Maximum zone-centre phonon frequency without LO shift, volume per atom and density of states near the Fermi level of crystals of space group P4/mmm

The table lists the maximum zone-centre phonon frequency without LO shift, volume per atom and density of states near the Fermi level of 9 crystals of space group P4/mmm, calculated with r2SCAN in VASP. Unlike the other columns, the mean atomic mass is not calculated but taken from the formula.

| crystal | max. phonon at Γ, no LO shift (cm⁻¹) | volume per atom (Å³) | DOS within 0.2 eV of the Fermi level (states/eV per atom) | mean atomic mass (u) |
|---|---|---|---|---|
| TiNbCN | 584 | 10.434 | 0.4 | 42 |
| TaNbC2 | 594 | 11.194 | 0.3 | 74 |
| ScNbC2 | 623 | 11.682 | 0.2 | 40 |
| ZrTaCN | 595 | 11.689 | 0.3 | 75 |
| ZrHfC2 | 569 | 12.757 | 0.1 | 73 |
| Al2AsN | 499 | 13.513 | 0.1 | 36 |
| TiRu2Mo | 287 | 14.562 | 0.7 | 86 |
| Al3Rh | 322 | 14.863 | 0.4 | 46 |
| CsHg4As3 | 131 | 28.500 | 0.3 | 145 |

A higher maximum zone-centre phonon frequency without LO shift usually goes together with a smaller volume per atom in this table. The trend is broken by ScNbC2 and TiNbCN. With 623 cm⁻¹, ScNbC2 has a higher maximum zone-centre phonon frequency without LO shift than TiNbCN with 584 cm⁻¹, but the volume per atom of ScNbC2 (11.682 Å³) is larger than that of TiNbCN (10.434 Å³). Of all crystals in the table, CsHg4As3 has the largest volume per atom, at 28.500 Å³. TiNbCN has the smallest, at 10.434 Å³.